Calculated values of energy above the bulk, mean nearest-neighbour distance and band gap for sheets that contain bismuth

Using PBE+D3(BJ) in the unnamed code, we calculated the energy above the bulk, mean nearest-neighbour distance and band gap of 9 sheets that contain bismuth, which the table below summarizes.

```
crystal             form  energy above the bulk (J/m²)  mean nearest-neighbour distance (Å)  band gap (eV)
AgBiP2Se6   single layer                         0.357                               2.3357            1.5
Bi4Te3S3    single layer                         0.378                               2.8695            1.0
LaBiI2O2        3 layers                         0.345                               2.7241            0.9
InBiSe3         2 layers                         0.402                               2.7987            0.8
BiSb3Te5S       2 layers                         0.593                               2.8122            0.4
Bi4SeS5         3 layers                         0.368                               2.7850            0.4
Bi2Sb2Te5S      3 layers                         0.406                               2.9389            0.3
BiSbSe3         3 layers                         0.416                               2.8626            0.3
VBiP2Br2    single layer                         0.405                               2.4909            0.0
```

AgBiP2Se6 has the largest band gap in the table, and VBiP2Br2 has the smallest band gap. Where the energy above the bulk is higher, the band gap is usually smaller.

Compared with VBiP2Br2, BiSb3Te5S has a higher energy above the bulk (0.593 J/m² against 0.405 J/m²) but a larger band gap (0.4 eV against 0.0 eV), contrary to the trend. InBiSe3 and VBiP2Br2 are close in energy above the bulk (0.402 J/m² versus 0.405 J/m²) but differ clearly in band gap (0.8 eV versus 0.0 eV).